The table lists the maximum gap near the Fermi level, change in volume per atom and distance to the site's neighbours of 6 phosphorus-doped crystals, calculated with LDA in Quantum ESPRESSO.

| crystal | crystal structure | defect | max. gap near the Fermi level (eV) | change in volume (%) | mean distance to neighbours (Å) |
|---|---|---|---|---|---|
| ZrHf2TiO8 | P-4m2 | P-doped, cell of 24 atoms | 0.215 | 3.639 | 2.37 |
| Na4Br2O | I4/mmm | P-doped, cell of 35 atoms | 1.276 | 8.030 | 2.57 |
| ZrO2 | P4_2/nmc | P-doped, cell of 24 atoms | 1.413 | 7.554 | 2.64 |
| ZnS | P6_3mc | P-doped, cell of 32 atoms | 1.842 | -0.091 | 2.27 |
| SrO | rock salt | P-doped, cell of 32 atoms | 1.847 | 4.325 | 2.75 |
| AlB5N6 | Cm | P-doped, cell of 48 atoms | 3.900 | 3.421 | 1.83 |

The change in volume per atom ranges from -0.091 % for P-doped ZnS to 8.030 % for P-doped Na4Br2O. There is a positive tendency: where the change in volume per atom is larger, the distance to the site's neighbours is usually larger. One exception is P-doped Na4Br2O compared with P-doped SrO. Its change in volume per atom of 8.030 % exceeds the 4.325 % of P-doped SrO, while its distance to the site's neighbours of 2.57 Å is smaller than the 2.75 Å of P-doped SrO.